Point defects in crystals that contain tantalum: outward shift of the neighbours, density of states near the Fermi level and defect formation energy

This table holds 13 point defects in crystals that contain tantalum. Each row gives the outward shift of the neighbours, density of states near the Fermi level and defect formation energy, calculated with r2SCAN in the unnamed code.

```json
[
  {"crystal": "Ta5NbN6", "crystal structure": "Pm", "defect": "Nb-on-Ta antisite (site 5 of 5), cell of 24 atoms", "mean outward shift of neighbours (Å)": 0.014, "DOS within 0.4 eV of the Fermi level (states/eV per atom)": 0.104, "defect formation energy (eV)": 0.022},
  {"crystal": "TaNb4N5", "crystal structure": "P-6m2", "defect": "Ta vacancy, cell of 39 atoms", "mean outward shift of neighbours (Å)": 0.076, "DOS within 0.4 eV of the Fermi level (states/eV per atom)": 0.186, "defect formation energy (eV)": 3.872},
  {"crystal": "TaWN2", "crystal structure": "Pmm2", "defect": "Ta vacancy (site 1 of 2), cell of 23 atoms", "mean outward shift of neighbours (Å)": 0.093, "DOS within 0.4 eV of the Fermi level (states/eV per atom)": 0.202, "defect formation energy (eV)": 0.485},
  {"crystal": "ZrTa2C3", "crystal structure": "P-3m1", "defect": "Ta vacancy, cell of 23 atoms", "mean outward shift of neighbours (Å)": 0.074, "DOS within 0.4 eV of the Fermi level (states/eV per atom)": 0.228, "defect formation energy (eV)": 5.617},
  {"crystal": "Hf2Ta3NbC6", "crystal structure": "Pm", "defect": "Hf vacancy (site 2 of 2), cell of 23 atoms", "mean outward shift of neighbours (Å)": 0.067, "DOS within 0.4 eV of the Fermi level (states/eV per atom)": 0.243, "defect formation energy (eV)": 6.220},
  {"crystal": "TiTaNb2N4", "crystal structure": "P3m1", "defect": "N vacancy (next to 3 Ta and 3 Ti), +1.5% biaxial strain in the (0001) plane, cell of 31 atoms", "mean outward shift of neighbours (Å)": 0.007, "DOS within 0.4 eV of the Fermi level (states/eV per atom)": 0.338, "defect formation energy (eV)": 3.200},
  {"crystal": "Ta2WMoP4", "crystal structure": "Amm2", "defect": "Ta vacancy (site 1 of 2), cell of 23 atoms", "mean outward shift of neighbours (Å)": -0.063, "DOS within 0.4 eV of the Fermi level (states/eV per atom)": 0.347, "defect formation energy (eV)": 3.495},
  {"crystal": "TaW2N3", "crystal structure": "P-6m2", "defect": "N vacancy (next to 3 Ta and 3 W), cell of 23 atoms", "mean outward shift of neighbours (Å)": -0.022, "DOS within 0.4 eV of the Fermi level (states/eV per atom)": 0.357, "defect formation energy (eV)": 1.608},
  {"crystal": "TaWMoS6", "crystal structure": "–", "defect": "S vacancy (next to 1 Ta and 2 W), sheet, cell of 26 atoms", "mean outward shift of neighbours (Å)": 0.012, "DOS within 0.4 eV of the Fermi level (states/eV per atom)": 0.390, "defect formation energy (eV)": 3.375},
  {"crystal": "Ta4Nb4CN3", "crystal structure": "P3m1", "defect": "C-on-N antisite (site 3 of 3), cell of 48 atoms", "mean outward shift of neighbours (Å)": 0.002, "DOS within 0.4 eV of the Fermi level (states/eV per atom)": 0.397, "defect formation energy (eV)": 0.514},
  {"crystal": "ZrTaIr2Si2", "crystal structure": "Pmn2_1", "defect": "Zr vacancy, cell of 23 atoms", "mean outward shift of neighbours (Å)": -0.053, "DOS within 0.4 eV of the Fermi level (states/eV per atom)": 0.514, "defect formation energy (eV)": 4.178},
  {"crystal": "TaRe", "crystal structure": "Cmmm", "defect": "Re-on-Ta antisite, cell of 32 atoms", "mean outward shift of neighbours (Å)": -0.025, "DOS within 0.4 eV of the Fermi level (states/eV per atom)": 0.535, "defect formation energy (eV)": 0.227},
  {"crystal": "TaCo4Ir", "crystal structure": "F-43m", "defect": "Ir vacancy, cell of 23 atoms", "mean outward shift of neighbours (Å)": 0.002, "DOS within 0.4 eV of the Fermi level (states/eV per atom)": 0.943, "defect formation energy (eV)": 3.404}
]
```

The outward shift of the neighbours and the density of states near the Fermi level tend to move in opposite directions. A larger outward shift of the neighbours usually goes with a lower density of states near the Fermi level. The Ta vacancy in Ta2WMoP4 has an outward shift of the neighbours of −0.063 Å and a density of states near the Fermi level of 0.347 states/eV per atom. The Ir vacancy in TaCo4Ir has a larger outward shift of the neighbours, 0.002 Å. Its density of states near the Fermi level, 0.943 states/eV per atom, is nonetheless higher. This pair goes against the trend. The outward shift of the neighbours of the Ta vacancy in TaWN2 is 0.093 Å. This is the largest value here. The smallest value belongs to the Ta vacancy in Ta2WMoP4, at −0.063 Å. Group the crystals. Those that contain carbon (3 of them) average 0.048 Å in outward shift of the neighbours. The remaining ones average 0.004 Å.

The defects have no charge, and their energies assume exchange of atoms with the pure elements.